Comparing effective hole mass, band gap and effective electron mass among crystals of three elements

The table below lists the effective hole mass, band gap and effective electron mass of 9 crystals of three elements. All values were calculated with optB88-vdW in CP2K 2026.2. These calculations start from crystal structures that had been relaxed with r2SCAN+D3(BJ).

```
crystal   structure  hole mass (mₑ)  band gap (eV)  electron mass (mₑ)
W3Se2S4          Cm            0.73          0.989                0.58
Ga5InTe6         Cm            0.37          0.894                0.18
HfSnS4        P-3m1            0.88          1.079                0.46
Sb2S2O         C2/m            1.43          1.183                0.38
SrPbF4       P4/nmm            2.67          4.199                0.62
WAsBr        P6_3mc            1.43          0.669                0.50
Ga3InSe4         Cm            0.20          0.625                0.10
CaPbF4       P4/nmm            2.35          4.127                0.63
Zr2HfS6       P-3m1            0.78          0.904                0.65
```

The band gap ranges from 0.625 eV for Ga3InSe4 to 4.199 eV for SrPbF4. When we compare effective hole mass and band gap, we find that the two tend to rise together: a larger effective hole mass mostly goes with a larger band gap. The trend does not hold for WAsBr and W3Se2S4. Although the effective hole mass of WAsBr is larger (1.43 mₑ compared with 0.73 mₑ), its band gap of 0.669 eV is smaller than the 0.989 eV of W3Se2S4.